The net spin moment per atom and degree of spin polarisation near the Fermi level in the following table were computed in GPAW 26.7.0 with PW91, for 17 crystals that contain palladium. These values were computed on structures that had already been relaxed with PBEsol. I added the mean atomic mass for comparison. It comes from the formula, not from the calculations.

| crystal | structure | net moment per atom (μB) | degree of spin polarisation (%) | mean atomic mass (u) |
|---|---|---|---|---|
| MnFePdSi | F-43m | 1.224 | 52.41 | 61.32 |
| CoPd | CsCl type | 1.107 | 87.87 | 82.68 |
| MnCo2Pd5 | Pm | 1.123 | 55.51 | 88.11 |
| FeCoPd2 | Heusler | 1.387 | 85.95 | 81.90 |
| Fe6CoPd | Amm2 | 2.225 | 50.46 | 62.55 |
| FeCo2Pd5 | Pm | 1.026 | 66.48 | 88.23 |
| MnFePd | P3m1 | 2.144 | 6.32 | 72.40 |
| Co2Pd5Pt | Pm | 0.722 | 56.15 | 105.63 |
| Co6PdPt | P4/mmm | 1.377 | 71.95 | 81.89 |
| MnFePd3Pt3 | Amm2 | 1.073 | 3.26 | 126.91 |
| MnFeNi3Pd3 | Amm2 | 1.180 | 44.86 | 75.77 |
| FePd3 | Cu3Au type | 1.065 | 46.92 | 93.78 |
| Fe2Co2Ni3Pd | Pmm2 | 1.383 | 56.13 | 64.01 |
| Co2Ni3PdRu2 | Pmm2 | 0.675 | 8.90 | 75.31 |
| FePd3 | C2/m | 0.992 | 61.12 | 93.78 |
| Fe2Ni2Pd3Pt | Pmm2 | 1.127 | 57.45 | 92.93 |
| Fe4CoPd | Pm | 2.046 | 32.12 | 64.79 |

Looking down the columns, the crystals with the larger net spin moment per atom usually have the lower mean atomic mass. This does not hold for Fe2Ni2Pd3Pt and Co2Ni3PdRu2. Although Fe2Ni2Pd3Pt has a larger net spin moment per atom, 1.127 μB against 0.675 μB, its mean atomic mass of 92.93 u is higher than the 75.31 u of Co2Ni3PdRu2. Of MnFePd and MnFePdSi, MnFePd has the larger net spin moment per atom, 2.144 μB to 1.224 μB, and still its mean atomic mass (72.40 u) is higher than that of MnFePdSi (61.32 u). So this pair breaks the tendency too. Fe6CoPd has the largest net spin moment per atom in the table, 2.225 μB, and Co2Ni3PdRu2 the smallest, 0.675 μB.